Films with (010) faces: calculated electron affinity, mean nearest-neighbour distance and ionisation energy

The electron affinity, mean nearest-neighbour distance and ionisation energy given here for 9 films with (010) faces are results of PBEsol calculations run in GPAW 26.7.0.

| crystal | crystal structure | film | electron affinity (eV) | mean nearest-neighbour distance (Å) | ionisation energy (eV) |
|---|---|---|---|---|---|
| AlBN2(010) | Pmc2_1 | 15.0 Å | 3.21 | 1.66 | 5.306 |
| SnSiO4(010) | Cmmm | 16.1 Å | 5.67 | 1.85 | 7.192 |
| MgZn3O4(010) | Amm2 | 7.8 Å | 5.88 | 1.88 | 5.939 |
| Ta2O5(010) | Pmmn | 19.5 Å | 4.76 | 1.93 | 5.643 |
| Si2P2S(010) | Cmc2_1 | 6.3 Å | 4.23 | 2.21 | 5.010 |
| Ga2S3(010) | Cc | 12.8 Å | 4.25 | 2.26 | 5.926 |
| KTlO(010) | C2/m | 3.6 Å | 2.46 | 2.43 | 4.191 |
| AlIn2Sb2P(010) | Imm2 | 4.4 Å | 4.00 | 2.57 | 4.593 |
| GeSnTeSe(010) | R3m | 8.4 Å | 4.11 | 2.68 | 4.667 |

As a tendency, the ionisation energy increases with the electron affinity. Compared with AlBN2(010), GeSnTeSe(010) goes against the tendency. Its electron affinity is larger (4.11 eV against 3.21 eV), but its ionisation energy is lower (4.667 eV against 5.306 eV).